We calculated the substitution energy and gap between filled and empty levels for 6 copper-doped crystals with PBE+D3(BJ) in VASP 6.6.1. The results are given in the table.

```
crystal   crystal structure                      defect  substitution energy (eV)  gap between filled and empty levels (eV)
ZnSnTe2                 R3m  Cu-doped, cell of 28 atoms                      0.79                                      0.00
BeI2                   Ibam  Cu-doped, cell of 30 atoms                      1.77                                      0.00
CdMoTeO6            P-42_1m  Cu-doped, cell of 36 atoms                      2.30                                      0.36
PbI2                 P6_3mc  Cu-doped, cell of 24 atoms                      2.40                                      0.15
MgZnH4O4               C2/m  Cu-doped, cell of 40 atoms                      5.47                                      0.83
ZnSiN2                  R3m  Cu-doped, cell of 28 atoms                      1.60                                      0.00
```

The substitution energy was highest for Cu-doped MgZnH4O4 and lowest for Cu-doped ZnSnTe2, with values of 5.47 eV and 0.79 eV. On the whole, the gap between filled and empty levels was larger where the substitution energy was higher. For Cu-doped PbI2 compared with Cu-doped CdMoTeO6, the tendency was reversed. The substitution energy was 2.40 eV against 2.30 eV, while the gap between filled and empty levels was 0.15 eV against 0.36 eV, so Cu-doped PbI2 had the higher substitution energy and still the smaller gap between filled and empty levels.

The defects carried no charge. Their energies assumed that atoms were exchanged with the pure elements.